## Point defects in crystals that contain sulfur: maximum gap near the Fermi level and change in volume per atom

Listed here are 16 point defects in crystals that contain sulfur together with their maximum gap near the Fermi level and change in volume per atom, each obtained from a PBE calculation in the unnamed plane-wave code.

```json
[
  {"crystal": "Ga2HgS4", "crystal structure": "I-4", "defect": "Zn-doped, cell of 35 atoms", "max. gap near the Fermi level (eV)": 1.66, "change in volume (%)": -1.83},
  {"crystal": "Rb2MnS2", "crystal structure": "Ibam", "defect": "Cu-doped, cell of 30 atoms", "max. gap near the Fermi level (eV)": 1.01, "change in volume (%)": -1.51},
  {"crystal": "MgZn3Hg2S6", "crystal structure": "Cm", "defect": "Cu-doped, cell of 24 atoms", "max. gap near the Fermi level (eV)": 0.77, "change in volume (%)": -1.01},
  {"crystal": "Pb4TeSeS2", "crystal structure": "R3m", "defect": "As-doped, cell of 32 atoms", "max. gap near the Fermi level (eV)": 0.29, "change in volume (%)": -0.85},
  {"crystal": "Pb4SeS3", "crystal structure": "R-3m", "defect": "P-doped, cell of 32 atoms", "max. gap near the Fermi level (eV)": 0.24, "change in volume (%)": -0.80},
  {"crystal": "MgZn5S6", "crystal structure": "Cm", "defect": "Cu-doped, cell of 36 atoms", "max. gap near the Fermi level (eV)": 1.91, "change in volume (%)": -0.57},
  {"crystal": "Zn4Cd2Te3S3", "crystal structure": "Cm", "defect": "Ga-doped, cell of 36 atoms", "max. gap near the Fermi level (eV)": 0.46, "change in volume (%)": -0.31},
  {"crystal": "MnS", "crystal structure": "R-3m", "defect": "As-doped, cell of 28 atoms", "max. gap near the Fermi level (eV)": 0.52, "change in volume (%)": 0.04},
  {"crystal": "Zn2SeS", "crystal structure": "P3m1", "defect": "Cl-doped, +1% biaxial strain in the (0001) plane, cell of 36 atoms", "max. gap near the Fermi level (eV)": 1.31, "change in volume (%)": 0.53},
  {"crystal": "Zn3Cd3Se2S4", "crystal structure": "P3m1", "defect": "As-doped, cell of 36 atoms", "max. gap near the Fermi level (eV)": 0.75, "change in volume (%)": 0.67},
  {"crystal": "PbS", "crystal structure": "rock salt", "defect": "Se-doped, cell of 32 atoms", "max. gap near the Fermi level (eV)": 0.47, "change in volume (%)": 0.68},
  {"crystal": "ZnCdSeS", "crystal structure": "P3m1", "defect": "11.1% Sb", "max. gap near the Fermi level (eV)": 0.83, "change in volume (%)": 1.17},
  {"crystal": "Zn2Cd3S5", "crystal structure": "Cm", "defect": "In-doped, cell of 30 atoms", "max. gap near the Fermi level (eV)": 1.12, "change in volume (%)": 1.34},
  {"crystal": "Zr2Sn2SeS7", "crystal structure": "Cm", "defect": "Cl-doped, cell of 24 atoms", "max. gap near the Fermi level (eV)": 0.29, "change in volume (%)": 1.65},
  {"crystal": "MgZn2Cd2S5", "crystal structure": "R3m", "defect": "Te-doped, cell of 40 atoms", "max. gap near the Fermi level (eV)": 1.41, "change in volume (%)": 2.06},
  {"crystal": "Cd5Se4S", "crystal structure": "Imm2", "defect": "25% Br", "max. gap near the Fermi level (eV)": 0.30, "change in volume (%)": 6.22}
]
```

In this table, the maximum gap near the Fermi level and the change in volume per atom show no clear relation to each other. For the 3 crystals in the table that contain magnesium, the mean maximum gap near the Fermi level comes to 1.36 eV. The remaining crystals have a mean of 0.71 eV. The maximum gap near the Fermi level is largest for Cu-doped MgZn5S6 and smallest for P-doped Pb4SeS3, with values of 1.91 eV and 0.24 eV.